Point defects in crystals that contain niobium: outward shift of the neighbours and maximum shift of a host atom

For 12 point defects in crystals that contain niobium, we calculated outward shift of the neighbours and maximum shift of a host atom with PBEsol, using Quantum ESPRESSO 7.5. The results are given in the following table.

```
crystal    crystal structure                                                       defect  mean outward shift of neighbours (Å)  max. shift of a host atom (Å)
TaNb2VO10                P-4                           V-on-Nb antisite, cell of 28 atoms                                −0.096                           0.23
NbZn3             Cu3Au type                                 Nb vacancy, cell of 31 atoms                                −0.072                           0.07
NbAlPb2O6               Pmm2                          Nb-on-Pb antisite, cell of 30 atoms                                −0.038                           0.48
NbAlCuRu                Pmmm                          Cu-on-Nb antisite, cell of 32 atoms                                −0.029                           0.09
NbPS                    Immm                                 Nb vacancy, cell of 29 atoms                                −0.019                           0.10
TaNbN2                 P-6m2                          Ta-on-Nb antisite, cell of 36 atoms                                −0.012                           0.01
Sr2TiNbO6              Fm-3m                                  O vacancy, cell of 29 atoms                                 0.003                           0.09
TiNbN2              I4_1/amd                                  N vacancy, cell of 31 atoms                                 0.011                           0.05
Ti4Nb3Al9             P4/mmm  Ti-on-Al antisite (next to 8 Al and 4 Ti), cell of 32 atoms                                 0.019                           0.10
ZrNbC2                  R-3m                                 Zr vacancy, cell of 27 atoms                                 0.053                           0.08
TaNb3C4                Pm-3m          C vacancy (next to 4 Nb and 2 Ta), cell of 31 atoms                                 0.093                           0.10
K3Ta2NbO9             P4/mmm                    O vacancy (site 2 of 4), cell of 29 atoms                                 0.161                           0.17
```

For these crystals, knowing the maximum shift of a host atom says little about the outward shift of the neighbours. The largest outward shift of the neighbours in the table belongs to the O vacancy in K3Ta2NbO9, at 0.161 Å, and the smallest to the V-on-Nb antisite in TaNb2VO10, at −0.096 Å.